The table below lists the ionisation energy, electron affinity and band gap of 15 films that contain oxygen, all calculated at the LDA level with SIESTA. Before these calculations, the structures were relaxed using PBE.

```
crystal           crystal structure    film  ionisation energy (eV)  electron affinity (eV)  band gap (eV)
ScAsO4(110)                I4_1/amd   4.8 Å                     8.0                     5.0            3.0
Li2TaNbO6(010)                 Amm2  10.0 Å                     7.8                     5.0            2.8
HfGeO4(001)                  I4_1/a   7.9 Å                     7.7                     4.4            3.4
ZnGeO3(11-20)                   R-3  10.1 Å                     7.5                     5.9            1.6
In2Ge2O7(110)                  C2/m  16.0 Å                     7.5                     6.2            1.3
YNbO4(001)                     P2/c   5.3 Å                     7.4                     3.5            4.0
Li2NbBiO6(11-20)                R-3   7.9 Å                     7.2                     6.5            0.8
GeO2(001)                    rutile   7.3 Å                     7.2                     7.0            0.2
SrMoO4(001)                  I4_1/a  12.2 Å                     7.2                     3.7            3.5
Sc2Si2O7(110)                  C2/m   5.1 Å                     7.1                     3.7            3.4
ZnSnO3(11-20)                   R3c   5.4 Å                     6.9                     5.8            1.1
MgCO3(110)                     Pnma   7.0 Å                     6.5                     3.0            3.5
TaNbO5(010)                  P2_1/m   9.6 Å                     6.3                     4.5            1.8
MgZnO2(11-20)                  R-3m   6.1 Å                     5.1                     4.0            1.1
Cs3ClO(010)                    Pnma   9.0 Å                     2.1                     0.6            1.5
```

In most cases, the crystal with the larger band gap of a given pair is the one with the smaller electron affinity. The tendency does not hold for HfGeO4(001) and Cs3ClO(010). Although the band gap of HfGeO4(001) is larger (3.4 eV as against 1.5 eV), its electron affinity of 4.4 eV is larger than the 0.6 eV of Cs3ClO(010).

Another case of this kind concerns ScAsO4(110) and MgZnO2(11-20). Although the band gap of ScAsO4(110) is larger (3.0 eV, as opposed to 1.1 eV for MgZnO2(11-20)), its electron affinity is larger, namely 5.0 eV against 4.0 eV. The 3 crystals that contain zinc have a mean band gap of 1.3 eV, the remainder one of 2.4 eV.